**Table of bulk modulus, Debye temperature and maximum zone-centre phonon frequency without LO shift for crystals of space group C2/m**

We have now calculated the bulk modulus, Debye temperature and maximum zone-centre phonon frequency without LO shift for 10 crystals of space group C2/m, using SevenNet-l3i5 in SevenNet 0.13.0, and the results are collected in the table.

| crystal | bulk modulus (GPa) | elastic Debye temperature (K) | max. phonon at Γ, no LO shift (cm⁻¹) |
|---|---|---|---|
| FeNiMo4B4 | 302.3 | 568.54 | 584.9 |
| Ti3VO8 | 217.2 | 703.92 | 753.0 |
| Co4Ir | 203.8 | 429.02 | 309.0 |
| Nb8Ag2O21 | 195.1 | 450.79 | 880.4 |
| Cu2PdPt | 177.8 | 292.97 | 210.6 |
| SiGePb2O8 | 147.4 | 462.51 | 689.3 |
| Ti4TaAlGa4 | 116.8 | 276.20 | 310.6 |
| Li3La2YO6 | 87.3 | 322.03 | 842.2 |
| CuAu3Sn4 | 71.2 | 146.26 | 153.5 |
| Pb4SeS3 | 50.5 | 195.53 | 206.2 |

None of the other crystals reaches the bulk modulus of FeNiMo4B4, which is 302.3 GPa, and none goes below that of Pb4SeS3, which is 50.5 GPa. As a rough rule here, the higher the bulk modulus, the higher the Debye temperature. Co4Ir and SiGePb2O8 go against this. The bulk modulus of Co4Ir is higher (203.8 GPa versus 147.4 GPa), but its Debye temperature, 429.02 K, is lower than the 462.51 K of SiGePb2O8.